# Crystals of the Cu3Au type: Poisson's ratio, shear modulus and Fermi velocity

The 13 crystals of the Cu3Au type in the table below are compared by their Poisson's ratio, shear modulus and Fermi velocity. Every entry is a calculated value, obtained with PBE as implemented in the unnamed plane-wave code.

```
crystal  Poisson's ratio  shear modulus (GPa)  mean Fermi velocity (×10⁵ m/s)
TaRh3              0.257               152.99                           5.103
Ni3Pt              0.306                92.84                           2.364
TiPd3              0.291                87.47                           2.409
FePt3              0.339                81.45                           3.220
NbZn3              0.253                72.79                           5.331
InPt3              0.352                64.53                           3.843
ScPd3              0.314                61.51                           3.735
YAl3               0.186                59.82                           7.340
LaPd3              0.316                45.78                           7.438
YIn3               0.297                25.40                           7.370
InAg3              0.380                20.60                          11.803
LuMg3              0.333                15.29                           5.244
InCd3              0.444                 4.35                          12.898
```

Among these crystals, InCd3 has the highest Fermi velocity, at 12.898 ×10⁵ m/s, and Ni3Pt the lowest, at 2.364 ×10⁵ m/s. The table points to an inverse tendency: the shear modulus mostly declines as the Fermi velocity grows.

One departure from the rule concerns TaRh3 and FePt3. Although TaRh3 has the higher Fermi velocity (5.103 ×10⁵ m/s, compared with 3.220 ×10⁵ m/s), its shear modulus of 152.99 GPa is higher than the 81.45 GPa of FePt3. LaPd3 and LuMg3 form another exception: LaPd3 has the higher Fermi velocity (7.438 ×10⁵ m/s against 5.244 ×10⁵ m/s), yet its shear modulus of 45.78 GPa is higher than the 15.29 GPa of LuMg3.